# Calculated formation energy, minimum optical phonon frequency, mean nearest-neighbour distance and Young's modulus of crystals of space group R-3m that contain sulfur

Listed below are the formation energy, minimum optical phonon frequency, mean nearest-neighbour distance and Young's modulus of 6 crystals of space group R-3m that contain sulfur. All values were obtained from calculations with LDA in SIESTA 5.4.2.

```
crystal   formation energy (eV/atom)  min. optical phonon at Γ (cm⁻¹)  mean nearest-neighbour distance (Å)  Young's modulus (GPa)
Ga2TeS                        -0.362                             89.6                               2.7049                   66.1
Ti3Pb2S2                      -0.754                             59.1                               2.5194                   97.6
HgSnS2                        -0.424                             81.4                               2.7597                   38.9
NbInS4                        -0.851                            -29.2                               2.5352                   96.7
Ge2SeS                        -0.348                            -69.5                               2.7122                  127.4
GaS                           -0.752                             72.9                               2.3298                   59.2
```

The lowest Young's modulus is obtained for HgSnS2, with 38.9 GPa, and the highest for Ge2SeS, with 127.4 GPa. As a rule, the crystals with the higher Young's modulus are those with the lower minimum optical phonon frequency. An exception is found in Ga2TeS and HgSnS2: Ga2TeS has the higher Young's modulus of the two (66.1 GPa against 38.9 GPa), yet its minimum optical phonon frequency is higher than that of HgSnS2 (89.6 cm⁻¹ against 81.4 cm⁻¹). Although the Young's modulus of Ti3Pb2S2 (97.6 GPa) is close to that of NbInS4 (96.7 GPa), their minimum optical phonon frequency differs clearly: 59.1 cm⁻¹ against -29.2 cm⁻¹. Negative values in the phonon table denote imaginary frequencies. Such frequencies indicate that the structure is not stable in this form.